**Results for point defects in crystals that contain aluminium: outward shift of the neighbours and maximum shift of a host atom**

Calculations with LDA, carried out in GPAW 26.7.0, gave the outward shift of the neighbours and maximum shift of a host atom of 9 point defects in crystals that contain aluminium shown in the table.

```
crystal	crystal structure	defect	mean outward shift of neighbours (Å)	max. shift of a host atom (Å)
Al3Ga4As7	Cm	As vacancy (site 4 of 7), cell of 27 atoms	-0.233	0.909
Al2InAs3	P3m1	Al vacancy (site 2 of 2), cell of 23 atoms	-0.542	2.047
Al2GaN3	P-3m1	N vacancy (next to 3 Al and 3 Ga), cell of 23 atoms	-0.015	0.084
Al2SeS	P-6m2	Al-on-Se antisite, cell of 32 atoms	0.333	0.423
Al2BiSb	P-4m2	Bi vacancy, cell of 31 atoms	-0.587	0.786
AlP	zinc blende	P vacancy, cell of 31 atoms	-0.174	0.174
AlGa3Sb4	R3m	Sb vacancy (site 3 of 4), cell of 31 atoms	-0.311	0.930
NbAlRu2	Heusler	Nb-on-Al antisite, cell of 32 atoms	0.006	0.036
GaAlAs2	Cm	Al vacancy (site 2 of 2), cell of 31 atoms	-0.229	0.287
```

With 2.047 Å, the Al vacancy in Al2InAs3 showed the largest maximum shift of a host atom of all entries. At the other end, the maximum shift of a host atom of the Nb-on-Al antisite in NbAlRu2 was 0.036 Å. When the crystals were compared pairwise, the one with the larger maximum shift of a host atom usually had the smaller outward shift of the neighbours. Compared with the N vacancy in Al2GaN3, the Al-on-Se antisite in Al2SeS had a larger maximum shift of a host atom (0.423 Å against 0.084 Å) but a larger outward shift of the neighbours (0.333 Å against -0.015 Å), contrary to the trend. Grouping the crystals showed that the 3 that contain arsenic had an average maximum shift of a host atom of 1.081 Å, while the remaining ones had an average of 0.406 Å.